In this example, 6 crystals of space group Pmmn that contain oxygen are compared. Their minimum direct gaps were calculated with SCAN, using VASP. A different method, PBEsol, had been used to relax the crystal structures before these calculations were made. It should be kept in mind that the mean atomic mass follows from the formula and is not a result of the calculations.

| crystal | mean atomic mass (u) | minimum direct gap (eV) |
|---|---|---|
| ZrHfO4 | 55.6 | 4.8 |
| NaTa3O8 | 57.8 | 3.6 |
| HfGeO4 | 52.5 | 1.6 |
| HfTiO4 | 48.4 | 2.7 |
| Ta2O5 | 63.1 | 3.2 |
| HfSnO4 | 60.2 | 2.5 |

For ZrHfO4, the minimum direct gap is largest in the table, at 4.8 eV. For HfGeO4, it is smallest, at 1.6 eV. In this table, minimum direct gap and mean atomic mass are not related in any clear way.